For 9 crystals of three elements, the minimum direct gap and effective electron mass were calculated with WC in Elk. The values are given below. Geometries: relaxed earlier with PBEsol. Mean atomic masses are taken from the formulas, not from the calculations.

| crystal | structure | mean atomic mass (u) | minimum direct gap (eV) | electron mass (mₑ) |
|---|---|---|---|---|
| TiNiGe | half-Heusler | 59.73 | 1.377 | 0.901 |
| KBaF3 | cubic perovskite | 46.68 | 4.496 | 0.470 |
| InBN2 | P-4m2 | 38.41 | 0.769 | 0.157 |
| NaTlI2 | P4/mmm | 120.29 | 2.321 | 0.436 |
| Tl3AsS3 | R3m | 112.03 | 0.710 | 0.313 |
| ZrSiC2 | P6_3mc | 35.83 | 0.847 | 0.456 |
| ScInN2 | P4/mmm | 46.95 | 0.873 | 0.111 |
| AlIn3N4 | P-43m | 53.43 | 0.507 | 0.071 |
| TiPtGe | half-Heusler | 105.19 | 1.803 | 0.539 |

Crystals with a larger minimum direct gap mostly have a larger effective electron mass as well. KBaF3 and TiNiGe run against this. KBaF3 has the larger minimum direct gap (4.496 eV against 1.377 eV), but its effective electron mass, 0.470 mₑ, is smaller than the 0.901 mₑ of TiNiGe.

A further exception is found for ScInN2 and Tl3AsS3: ScInN2 has the larger minimum direct gap (0.873 eV against 0.710 eV), yet its effective electron mass is smaller than that of Tl3AsS3 (0.111 mₑ against 0.313 mₑ). The effective electron mass ranges from 0.071 mₑ for AlIn3N4 to 0.901 mₑ for TiNiGe.